### A table of density of states near the Fermi level and work function for films that contain tungsten

We begin with a table of 14 films that contain tungsten. It shows the density of states near the Fermi level and work function of each crystal, calculated in VASP 6.6.1 with r2SCAN. The crystal structures used here had previously been relaxed with PBE.

<table>
<tr><th>crystal</th><th>crystal structure</th><th>film</th><th>DOS within 0.2 eV of the Fermi level (states/eV per atom)</th><th>work function (eV)</th></tr>
<tr><td>WMo3(0001)</td><td>R-3m</td><td>3.7 Å</td><td>1.4</td><td>4.1</td></tr>
<tr><td>HfW(100)</td><td>Cmmm</td><td>10.0 Å</td><td>1.3</td><td>3.7</td></tr>
<tr><td>NbW2Mo2(010)</td><td>Cm</td><td>4.5 Å</td><td>1.1</td><td>4.5</td></tr>
<tr><td>NbW(010)</td><td>Cmmm</td><td>6.8 Å</td><td>1.0</td><td>4.8</td></tr>
<tr><td>NbW2Mo3(010)</td><td>Cmm2</td><td>4.5 Å</td><td>1.0</td><td>4.6</td></tr>
<tr><td>TiW2(100)</td><td>C2/m</td><td>15.7 Å</td><td>1.0</td><td>3.7</td></tr>
<tr><td>W3Mo2(100)</td><td>C2/m</td><td>6.5 Å</td><td>0.9</td><td>4.4</td></tr>
<tr><td>NbWO4(100)</td><td>Cmmm</td><td>7.0 Å</td><td>0.8</td><td>5.2</td></tr>
<tr><td>HfWO4(010)</td><td>Cmmm</td><td>10.5 Å</td><td>0.7</td><td>3.4</td></tr>
<tr><td>ZrWC(11-20)</td><td>P3m1</td><td>4.7 Å</td><td>0.5</td><td>3.3</td></tr>
<tr><td>IrWO4(100)</td><td>Cmmm</td><td>13.2 Å</td><td>0.5</td><td>5.9</td></tr>
<tr><td>TaWMoSi6(001)</td><td>–</td><td>10 Å, Ta at the surface</td><td>0.4</td><td>5.0</td></tr>
<tr><td>Ta3V2WC6(11-20)</td><td>–</td><td>9 Å, W at the surface</td><td>0.4</td><td>4.5</td></tr>
<tr><td>W3Si5Ge(010)</td><td>Fmm2</td><td>20.7 Å</td><td>0.3</td><td>4.2</td></tr>
</table>

If we compare density of states near the Fermi level and work function, no consistent pattern emerges in this set. Of the crystals in the table, WMo3(0001) has the highest density of states near the Fermi level, 1.4 states/eV per atom, and W3Si5Ge(010) has the lowest, 0.3 states/eV per atom.